## Crystals that contain silicon: maximum zone-centre phonon frequency without LO shift, volume per atom and elastic constant C44

We report maximum zone-centre phonon frequency without LO shift, volume per atom and elastic constant C44 of 7 crystals that contain silicon, all computed with PET-MAD-S 1.6 using UPET 0.3.1.

| crystal | structure | max. phonon at Γ, no LO shift (cm⁻¹) | volume per atom (Å³) | C44 (GPa) |
|---|---|---|---|---|
| Cu2HgSiTe4 | I-4 | 314.80 | 28.2 | 30 |
| Cu2HgSiSe4 | I-4 | 364.26 | 22.7 | 32 |
| HfMoSi | P3m1 | 421.75 | 17.7 | 83 |
| Cu2HgSiS4 | I-4 | 457.80 | 19.3 | 34 |
| FeSi | P2_13 | 467.71 | 10.7 | 145 |
| WSiAs | P4/nmm | 480.05 | 15.3 | 102 |
| Si5Ge2C3 | R3m | 814.46 | 13.9 | 77 |

Where the elastic constant C44 is higher, the volume per atom is usually smaller. The trend does not hold for HfMoSi and Si5Ge2C3: with a higher elastic constant C44 (83 GPa against 77 GPa), HfMoSi has a larger volume per atom (17.7 Å³ against 13.9 Å³). Along Cu2HgSiS4 34 GPa, Cu2HgSiSe4 32 GPa, Cu2HgSiTe4 30 GPa, each step down the group reduces the elastic constant C44.